# Elastic constant C12, elastic constant C13 and transverse speed of sound of crystals of space group P4/mmm that contain copper

The table holds calculated elastic constant C12, elastic constant C13 and transverse speed of sound of 10 crystals of space group P4/mmm that contain copper. Method: PBE. Program: GPAW.

```
crystal,C12 (GPa),C13 (GPa),transverse speed of sound (km/s)
CuPbPF,28,30.65,2.0
CuSnPF,31,34.79,2.6
CuAgCl2,43,45.26,1.1
CuGePF,31,47.94,3.0
CuAu,113,126.18,1.6
NbCu,126,128.99,2.5
TaCu,160,140.10,2.0
NiCu,92,146.29,2.6
CuMo,119,152.13,2.4
CuIr,184,195.05,2.1
```

The transverse speed of sound is highest for CuGePF (3.0 km/s) and lowest for CuAgCl2 (1.1 km/s). The elastic constant C12 and the transverse speed of sound show no clear relation in this table. Going down the group, the transverse speed of sound falls steadily: CuGePF 3.0 km/s, CuSnPF 2.6 km/s, CuPbPF 2.0 km/s. For the 3 crystals that contain fluorine, the transverse speed of sound averages 2.5 km/s. For the remaining crystals it averages 2.0 km/s.